Table of transverse speed of sound and volume per atom for crystals of space group F-43m

For 8 crystals of space group F-43m, transverse speed of sound and volume per atom were calculated with LDA using GPAW. The results are listed below.

```
crystal,transverse speed of sound (km/s),volume per atom (Å³)
TiTaRuW,2.499,14.90
BaSrZrTiO6,4.268,12.86
TaRuWMo,2.812,15.09
TaNbW2,2.335,16.07
BaSrNbAlO6,4.352,11.81
TaRuW2,2.678,15.23
TaW2Mo,2.779,15.62
TaMnAlIr,3.060,13.57
```

In most pairs of crystals, the one with the larger volume per atom has the lower transverse speed of sound. The tendency does not hold for TaW2Mo and TiTaRuW. With volume per atom values of 15.62 Å³ and 14.90 Å³, the transverse speed of sound of TaW2Mo is higher: 2.779 km/s against 2.499 km/s. Averaged over the 5 crystals that contain tungsten, volume per atom is 15.38 Å³. Over the other crystals it is 12.75 Å³. TaNbW2 has the largest volume per atom, 16.07 Å³, and BaSrNbAlO6 the smallest, 11.81 Å³.